The table holds minimum optical phonon frequency, density and maximum zone-centre phonon frequency without LO shift for 10 crystals of space group P4mm. The values come from PET-OMat-S calculations run in UPET. The formula alone determines the mean atomic mass given in the table.

```json
[
  {"crystal": "InFeCuMo", "min. optical phonon at Γ (cm⁻¹)": 125, "density (g/cm³)": 9.1, "mean atomic mass (u)": 83, "max. phonon at Γ, no LO shift (cm⁻¹)": 256},
  {"crystal": "Na2Al2SiSb", "min. optical phonon at Γ (cm⁻¹)": 88, "density (g/cm³)": 2.9, "mean atomic mass (u)": 42, "max. phonon at Γ, no LO shift (cm⁻¹)": 310},
  {"crystal": "AlGaNi2Cu2Ru2", "min. optical phonon at Γ (cm⁻¹)": 88, "density (g/cm³)": 9.0, "mean atomic mass (u)": 68, "max. phonon at Γ, no LO shift (cm⁻¹)": 317},
  {"crystal": "Co3Ni3Pt2", "min. optical phonon at Γ (cm⁻¹)": 100, "density (g/cm³)": 12.7, "mean atomic mass (u)": 93, "max. phonon at Γ, no LO shift (cm⁻¹)": 239},
  {"crystal": "Ti2CoCu", "min. optical phonon at Γ (cm⁻¹)": 167, "density (g/cm³)": 6.6, "mean atomic mass (u)": 55, "max. phonon at Γ, no LO shift (cm⁻¹)": 292},
  {"crystal": "Ti2CuRu", "min. optical phonon at Γ (cm⁻¹)": 141, "density (g/cm³)": 7.4, "mean atomic mass (u)": 65, "max. phonon at Γ, no LO shift (cm⁻¹)": 294},
  {"crystal": "YScGa2N4", "min. optical phonon at Γ (cm⁻¹)": -244, "density (g/cm³)": 5.8, "mean atomic mass (u)": 41, "max. phonon at Γ, no LO shift (cm⁻¹)": 734},
  {"crystal": "TiCo3Rh3Mo", "min. optical phonon at Γ (cm⁻¹)": 140, "density (g/cm³)": 10.1, "mean atomic mass (u)": 79, "max. phonon at Γ, no LO shift (cm⁻¹)": 247},
  {"crystal": "Fe2Co3Ni3", "min. optical phonon at Γ (cm⁻¹)": 149, "density (g/cm³)": 8.8, "mean atomic mass (u)": 58, "max. phonon at Γ, no LO shift (cm⁻¹)": 278},
  {"crystal": "YbZrWO6", "min. optical phonon at Γ (cm⁻¹)": -99, "density (g/cm³)": 7.1, "mean atomic mass (u)": 60, "max. phonon at Γ, no LO shift (cm⁻¹)": 872}
]
```

Of all entries, YbZrWO6 has the highest maximum zone-centre phonon frequency without LO shift, at 872 cm⁻¹, and Co3Ni3Pt2 the lowest, at 239 cm⁻¹. The tendency is clear but not strict: a higher maximum zone-centre phonon frequency without LO shift usually means a lower density. AlGaNi2Cu2Ru2 goes against this: its maximum zone-centre phonon frequency without LO shift is higher than that of Ti2CoCu (317 cm⁻¹ against 292 cm⁻¹), yet its density is higher (9.0 g/cm³ against 6.6 g/cm³). One more exception: for YbZrWO6 the maximum zone-centre phonon frequency without LO shift is higher than for Na2Al2SiSb, 872 cm⁻¹ compared with 310 cm⁻¹, but the density is higher, 7.1 g/cm³ compared with 2.9 g/cm³. Mean maximum zone-centre phonon frequency without LO shift: 264 cm⁻¹ for the 4 crystals that contain cobalt, 464 cm⁻¹ for the rest. A negative value in the phonon column marks an imaginary frequency. The structure in this form is therefore not stable.